### Maximum gap near the Fermi level and change in volume per atom for point defects in crystals that contain zinc

The maximum gap near the Fermi level and change in volume per atom of 12 point defects in crystals that contain zinc in this table come from PBE calculations in VASP.

| crystal | crystal structure | defect | max. gap near the Fermi level (eV) | change in volume (%) |
|---|---|---|---|---|
| Mg6ZnO7 | R-3m | 4.76% Cl | 1.83 | 7.1 |
| MgZnCdO3 | P3m1 | La-doped, cell of 24 atoms | 0.62 | 5.4 |
| ZnS | R3m | 16.7% Ga | 1.00 | 3.8 |
| Mg5ZnSe6 | Cmmm | 8.33% Br | 0.74 | 1.8 |
| ZnBeO2 | Pmn2_1 | 25% Ga, −2% biaxial strain in the (001) plane | 1.91 | 1.4 |
| ZnCdTe2 | P3m1 | Al-doped, cell of 36 atoms | 0.55 | 1.2 |
| ZnAl6SnN8 | Pm | O-doped, cell of 32 atoms | 1.04 | 0.7 |
| Li2ZnSnSe4 | I-4 | Fe-doped, cell of 32 atoms | 0.54 | -0.1 |
| ZnHgS2 | Cm | Cd-doped, cell of 36 atoms | 0.64 | -0.2 |
| Zn2SeS | P3m1 | 5.56% Li | 1.59 | -0.2 |
| ScZnInO4 | R3m | Ti-doped, cell of 28 atoms | 1.74 | -0.8 |
| Mg2Zn3CdS6 | P3m1 | Li-doped, cell of 36 atoms | 2.04 | -1.0 |

The change in volume per atom is largest for Mg6ZnO7 with 4.76% Cl, at 7.1 %, and smallest for Li-doped Mg2Zn3CdS6, at -1.0 %. Here the change in volume per atom says little about the maximum gap near the Fermi level. Split by whether they contain magnesium, the crystals give mean change in volume per atom values of 3.3 % (4 crystals) and 0.7 % (the rest).